Maximum atomic spin moment and gap between filled and empty levels calculated for point defects in crystals that contain oxygen

In this example, 7 point defects in crystals that contain oxygen are compared. Their maximum atomic spin moment and gap between filled and empty levels were calculated with HSE06+D4, using the unnamed code. Before these calculations, the crystal structures had been relaxed with PBE.

```
crystal,crystal structure,defect,max. spin moment of an atom (μB),gap between filled and empty levels (eV)
MgZn3O4,Cm,"Cu-doped, cell of 32 atoms",0.776,2.637
Mg2SiO4,spinel,"Si vacancy, cell of 55 atoms",0.748,1.697
GaInO3,R-3,"N-doped, cell of 40 atoms",0.630,2.362
Zn3CdO4,Cm,"Cd vacancy (site 2 of 2), cell of 31 atoms",0.601,0.247
La2O3,P-3m1,5.56% P,0.505,0.000
Na6CuAuO4,Cmmm,"Cu vacancy, cell of 47 atoms",0.488,0.691
Mg3Zn2O5,R-3m,"Zn vacancy, cell of 39 atoms",0.290,0.000
```

Of all crystals in the table, Cu-doped MgZn3O4 has the largest maximum atomic spin moment, 0.776 μB, while the Zn vacancy in Mg3Zn2O5 has the smallest maximum atomic spin moment, 0.290 μB. When the crystals are compared in pairs, the one with the larger gap between filled and empty levels usually also has the larger maximum atomic spin moment. Not all crystals follow the trend, as N-doped GaInO3 and the Si vacancy in Mg2SiO4 show. The gap between filled and empty levels is larger for N-doped GaInO3 (2.362 eV versus 1.697 eV), but the maximum atomic spin moment of N-doped GaInO3, 0.630 μB, is smaller than that of the Si vacancy in Mg2SiO4, 0.748 μB.